Crystals of the WC type: Fermi velocity and lattice parameter c

Below are Fermi velocity and lattice parameter c for 8 crystals of the WC type. Every value is a calculated result. The calculations used PBE and were run in CP2K.

| crystal | mean Fermi velocity (×10⁵ m/s) | c (Å) |
|---|---|---|
| YZr | 2.554 | 5.40 |
| NbC | 3.640 | 2.88 |
| VC | 2.852 | 2.68 |
| TaC | 3.663 | 2.87 |
| YTe | 2.757 | 4.04 |
| LiPd | 7.318 | 4.19 |
| RhMo | 4.766 | 4.46 |
| InP | 8.366 | 3.44 |

No clear tendency links the lattice parameter c to the Fermi velocity in these data. The Fermi velocity is highest for InP (8.366 ×10⁵ m/s) and lowest for YZr (2.554 ×10⁵ m/s).